Computed formation energy and degree of spin polarisation near the Fermi level of crystals that contain iron

For 13 crystals that contain iron, formation energy and degree of spin polarisation near the Fermi level were calculated with LDA in VASP 6.6.1. The table sums up what came out.

```
crystal,formation energy (eV/atom),degree of spin polarisation (%)
Fe3Ag (Cu3Au type),0.39,2
Fe3Sn (Fm-3m),0.04,34
Fe5Co3Pd2 (P4/mmm),0.05,49
MnFeCoSi (F-43m),-0.36,36
La2ScFeSe6 (P4/mmm),-1.20,70
Fe2Co2Ni (I4mm),0.00,10
BaLaFe2O6 (Fm-3m),-2.56,54
FePdB2 (Amm2),-0.19,15
Fe2Ni2Pd5Si (P4/mmm),-0.05,62
Cr3Fe2 (C2/m),0.05,14
FeNi3 (Pmmm),-0.03,53
ScFe2BiO6 (R3),-2.07,79
MnFe2NiB4 (Pm),-0.47,37
```

Sorting by formation energy mostly sorts by degree of spin polarisation near the Fermi level in reverse: crystals with a higher formation energy generally show a lower degree of spin polarisation near the Fermi level. Fe5Co3Pd2 and FePdB2 are a case where it does not hold. Fe5Co3Pd2 has 0.05 eV/atom for formation energy and FePdB2 has -0.19 eV/atom, yet the degree of spin polarisation near the Fermi level of Fe5Co3Pd2 is higher, at 49 % against 15 %. For formation energy, the range runs from -2.56 eV/atom for BaLaFe2O6 up to 0.39 eV/atom for Fe3Ag.